Calculated substitution energy and density of states near the Fermi level for antimony-doped crystals that contain carbon

Table of substitution energy and density of states near the Fermi level, calculated with PBEsol in VASP 6.6.1, covering 9 antimony-doped crystals that contain carbon.

| crystal | crystal structure | defect | substitution energy (eV) | DOS within 0.4 eV of the Fermi level (states/eV per atom) |
|---|---|---|---|---|
| MoSiC2 | P-4m2 | Sb-doped, cell of 32 atoms | 0.8 | 0.584 |
| Nb2WCN2 | Amm2 | Sb-doped, cell of 30 atoms | 5.3 | 0.149 |
| TaSi3Ge2C2 | Cm | Sb-doped, cell of 24 atoms | 2.2 | 0.209 |
| Ti4AlGeC2 | P-6m2 | Sb-doped, cell of 32 atoms | 0.5 | 0.402 |
| Si6GeC5 | Cm | Sb-doped, cell of 48 atoms | 2.2 | 0.099 |
| FeSe3C | R-3c | Sb-doped, cell of 30 atoms | −1.0 | 0.589 |
| Si6GeC | Pm | Sb-doped, cell of 32 atoms | 1.0 | 0.154 |
| NbSiC2 | P3m1 | Sb-doped, cell of 32 atoms | 3.2 | 0.364 |
| Si3Ge2SnC2 | Pmm2 | Sb-doped, +3% biaxial strain in the (001) plane, cell of 32 atoms | 0.1 | 0.227 |

Of all entries, Sb-doped FeSe3C shows the highest density of states near the Fermi level (0.589 states/eV per atom) and Sb-doped Si6GeC5 the lowest (0.099 states/eV per atom). There is a general tendency here for a higher density of states near the Fermi level to go with a lower substitution energy. Sb-doped NbSiC2 goes against this: its density of states near the Fermi level is higher than that of Sb-doped Si6GeC (0.364 states/eV per atom against 0.154 states/eV per atom), yet its substitution energy of 3.2 eV is higher than the 1.0 eV of Sb-doped Si6GeC.

Each defect is neutral, and its energy assumes atoms are exchanged with the pure elements.